**Crystals of space group Pmm2: calculated transverse speed of sound, shear modulus and mean nearest-neighbour distance**

For this exercise we take 18 crystals of space group Pmm2 and tabulate their transverse speed of sound, shear modulus and mean nearest-neighbour distance, values that were calculated with PBEsol using VASP.

| crystal | transverse speed of sound (km/s) | shear modulus (GPa) | mean nearest-neighbour distance (Å) |
|---|---|---|---|
| RbCeSeO | 1.560 | 10.6 | 2.5446 |
| Cd4TeSe3 | 1.608 | 14.7 | 2.6591 |
| GaInSbAs | 2.226 | 27.6 | 2.5820 |
| AlIn5As6 | 2.277 | 27.6 | 2.5766 |
| Al3InSb2As2 | 2.591 | 30.1 | 2.5592 |
| AlGaSbAs | 2.689 | 34.2 | 2.5264 |
| AlGaIn2As3P | 2.648 | 34.3 | 2.4708 |
| GaAl3As4 | 3.140 | 40.3 | 2.4574 |
| NiPtSiGe | 2.337 | 58.7 | 2.3574 |
| SrTi2PbO6 | 3.340 | 74.4 | 2.0279 |
| AgPtMo2 | 2.721 | 99.8 | 2.7115 |
| Co2NiRh | 3.302 | 111.4 | 2.4781 |
| Al2GaBN4 | 5.698 | 136.2 | 1.8044 |
| HfTi2TaN4 | 3.938 | 162.4 | 2.1480 |
| Ta2WMoC4 | 3.849 | 196.8 | 2.2090 |
| MnFe3 | 4.603 | 197.5 | 2.3841 |
| TaMoN2 | 4.056 | 202.3 | 2.1857 |
| TiWN2 | 4.843 | 260.6 | 2.1366 |

The transverse speed of sound and the shear modulus tend to rise together: where the transverse speed of sound is higher, the shear modulus is usually higher too. One exception is AlGaSbAs compared with NiPtSiGe. Its transverse speed of sound of 2.689 km/s exceeds the 2.337 km/s of NiPtSiGe, while its shear modulus of 34.2 GPa is lower than the 58.7 GPa of NiPtSiGe. A second exception appears when Al2GaBN4 is compared with TaMoN2. Al2GaBN4 has the higher transverse speed of sound (5.698 km/s against 4.056 km/s), yet its shear modulus of 136.2 GPa is lower than the 202.3 GPa found for TaMoN2. Of all the crystals in the table, Al2GaBN4 has the highest transverse speed of sound, 5.698 km/s, and RbCeSeO the lowest, 1.560 km/s. Taking the 4 crystals that contain nitrogen as one group, we find a mean transverse speed of sound of 4.634 km/s, and for all other crystals 2.778 km/s.